**Films with (010) faces: surface energy, mean nearest-neighbour distance and minimum direct gap**

This page collects calculated surface energy, mean nearest-neighbour distance and minimum direct gap for 9 films with (010) faces. The calculations used LDA as implemented in CP2K.

```
crystal          crystal structure    film  surface energy (J/m²)  mean nearest-neighbour distance (Å)  minimum direct gap (eV)
BiSbTe2S(010)                   Pm  10.5 Å                  0.484                                 2.71                      0.5
SnPb2S3(010)                  Immm   8.8 Å                  0.388                                 2.79                      0.5
Ge2SnN4(010)                P2_1/m   6.4 Å                  2.032                                 1.79                      0.7
SnPb4Se5(010)                 R-3m   8.6 Å                  0.431                                 2.79                      0.7
Ge3TeSeS(010)                   Cm   7.9 Å                  0.417                                 2.52                      0.9
ZnCdSe2(010)                Pmc2_1  21.6 Å                  0.431                                 2.47                      1.0
GaIn2P3(010)                  Imm2  12.1 Å                  0.833                                 2.41                      1.1
Zn3Hg2SeS4(010)               Imm2   4.0 Å                  0.412                                 2.29                      1.6
AlB2N3(010)                     Cm   5.3 Å                  1.697                                 1.51                      2.6
```

Crystals with a larger minimum direct gap mostly have a smaller mean nearest-neighbour distance. An exception appears with ZnCdSe2(010), whose minimum direct gap of 1.0 eV exceeds that of Ge2SnN4(010) (0.7 eV). Its mean nearest-neighbour distance, 2.47 Å, is nevertheless larger than that of Ge2SnN4(010), 1.79 Å.